Results for crystals that contain hafnium: formation energy, mean nearest-neighbour distance and density

For 13 crystals that contain hafnium, the formation energy, mean nearest-neighbour distance and density come from calculations with PET-MAD-S 1.6 in UPET. The table collects them.

```
crystal	formation energy (eV/atom)	mean nearest-neighbour distance (Å)	density (g/cm³)
Hf3Al2WC2 (P3m1)	-0.61	2.3750	10.7
HfW2SnSe8 (C2/m)	-0.62	2.5820	7.3
HfTiS4 (Cmmm)	-1.55	2.4412	4.7
Hf2NbC2N (I4mm)	-1.28	2.2501	11.5
HfP (P6_3/mmc)	-1.43	2.5876	9.7
NaHfCuN2 (P-4m2)	-0.70	2.2072	6.3
Zr2HfCN2 (P-3m1)	-1.72	2.2700	9.0
HfTiVN3 (P3m1)	-1.70	2.1316	8.8
HfNbN2 (Cm)	-1.58	2.2028	11.0
HfTiGe2 (Amm2)	-0.45	2.6429	9.0
ZrHf (R-3m)	0.06	3.1898	9.7
HfSi (Cmcm)	-0.45	2.6939	9.7
HfMoP (P-62m)	-1.04	2.5716	10.8
```

At the top of the range in density is Hf2NbC2N, with 11.5 g/cm³. At the bottom is HfTiS4, with 4.7 g/cm³. Here the formation energy and the density seem unrelated. Neither tracks the other in a clear way. The 3 crystals that contain titanium have a mean density of 7.5 g/cm³. The others have a mean of 9.6 g/cm³.